## Summary of volume per atom and bulk modulus for crystals that contain magnesium

Below are the volume per atom and bulk modulus of 8 crystals that contain magnesium, as calculated using SevenNet-l3i5 in SevenNet.

| crystal | structure | volume per atom (Å³) | bulk modulus (GPa) |
|---|---|---|---|
| Mg5Zn3Cd2Te10 | Pm | 33.44 | 35.9 |
| MgAl2Se4 | spinel | 22.72 | 64.9 |
| KMgF3 | cubic perovskite | 13.31 | 66.3 |
| Mg3ZnSeS3 | Pm-3m | 18.40 | 71.4 |
| Mg2Hg3O5 | Imm2 | 15.89 | 91.2 |
| Ca2MgZn3O6 | R3 | 13.99 | 98.4 |
| Mg2BiSb3O12 | Cmm2 | 12.06 | 143.6 |
| MgZnAl4O8 | Cm | 10.05 | 185.3 |

For bulk modulus, the extremes are MgZnAl4O8 at 185.3 GPa and Mg5Zn3Cd2Te10 at 35.9 GPa, the former being the highest and the latter the lowest in the table. There is a general tendency for the volume per atom to be smaller where the bulk modulus is higher. This does not hold for every pair. Mg2Hg3O5 has the higher bulk modulus (91.2 GPa against 66.3 GPa for KMgF3), yet its volume per atom is larger: 15.89 Å³ against 13.31 Å³.